## Calculated lattice parameter a and density of crystals of space group P1 that contain oxygen

The values in this table are calculated lattice parameter a and density for 10 crystals of space group P1 that contain oxygen, obtained with PBEsol as implemented in GPAW. Mean atomic masses come from the formulas, not from the calculations.

```
crystal          a (Å)  mean atomic mass (u)  density (g/cm³)
SiO2            4.9507                    20              1.9
Si3GeO8         4.9596                    24              2.2
Na8TiSiO8       5.6601                    22              2.7
SiGe3O8         5.1494                    31              2.7
Ti3GeN4O2       5.3552                    30              3.2
TiSi2GeN4O2     5.0691                    26              3.2
Cs4H4Se3SO16    5.9808                    38              3.6
MgZn3Cd4O8      5.8464                    50              6.0
Zn3CdSi2Ge2O12  4.9823                    35              6.4
Ta3VO10         4.8225                    54              7.7
```

The largest lattice parameter a in the table belongs to Cs4H4Se3SO16, at 5.9808 Å, and the smallest to Ta3VO10, at 4.8225 Å. Here the lattice parameter a shows no consistent relation to the mean atomic mass. The mean lattice parameter a is 5.1285 Å for the 6 crystals that contain silicon and 5.5012 Å for the others.